# Calculated substitution energy, distance to the site's neighbours and change in volume per atom of point defects in crystals that contain silicon

Calculations with PBEsol in VASP gave the substitution energy, distance to the site's neighbours and change in volume per atom of 11 point defects in crystals that contain silicon. The table below shows the results.

```
crystal   crystal structure                                                             defect  substitution energy (eV)  mean distance to neighbours (Å)  change in volume (%)
Si7Ge                   R3m                                          N-doped, cell of 32 atoms                      1.08                           2.0244                 -4.07
Si3Ge                  Cmcm                                          B-doped, cell of 32 atoms                      0.82                           2.0829                 -2.84
Si5Sn                  P3m1                                         In-doped, cell of 24 atoms                      0.36                           2.5275                 -0.39
Si                     C2/m                                         As-doped, cell of 32 atoms                      0.47                           2.4143                  0.20
Si5Ge3                 P3m1                                         Al-doped, cell of 32 atoms                      0.60                           2.4252                  0.34
Ge2SiN4              spinel                                         Ga-doped, cell of 28 atoms                      0.94                           2.0351                  0.47
NiPt3Si4                 Pm                                         Ge-doped, cell of 32 atoms                      0.54                           2.5109                  0.55
CoSi2                I4/mmm  Zn-doped, +1% biaxial strain in the (001) plane, cell of 24 atoms                      1.37                           2.3808                  0.65
SiC                  P6_3mc                                          B-doped, cell of 48 atoms                      2.08                           1.9459                  0.91
SiO2                  I-42d                                          N-doped, cell of 24 atoms                      5.34                           1.7014                  1.25
Si2GeC                  R3m                                         Ga-doped, cell of 28 atoms                     -0.92                           2.1822                  2.89
```

Crystals with a higher substitution energy mostly have a smaller distance to the site's neighbours. Compare Al-doped Si5Ge3 and Ga-doped Si2GeC. The substitution energy is 0.60 eV for Al-doped Si5Ge3 and -0.92 eV for Ga-doped Si2GeC. The distance to the site's neighbours is 2.4252 Å for Al-doped Si5Ge3 and 2.1822 Å for Ga-doped Si2GeC. So Al-doped Si5Ge3 has the higher substitution energy but the larger distance to the site's neighbours.

An additional exception involves Zn-doped CoSi2 and B-doped Si3Ge. Zn-doped CoSi2 has a higher substitution energy, with 1.37 eV against 0.82 eV for B-doped Si3Ge. Its distance to the site's neighbours of 2.3808 Å is nevertheless larger than the 2.0829 Å of B-doped Si3Ge. Among these crystals, the distance to the site's neighbours is largest for In-doped Si5Sn and smallest for N-doped SiO2. The values are 2.5275 Å and 1.7014 Å. Only neutral defects are considered. The pure elements serve as the source and sink of the exchanged atoms.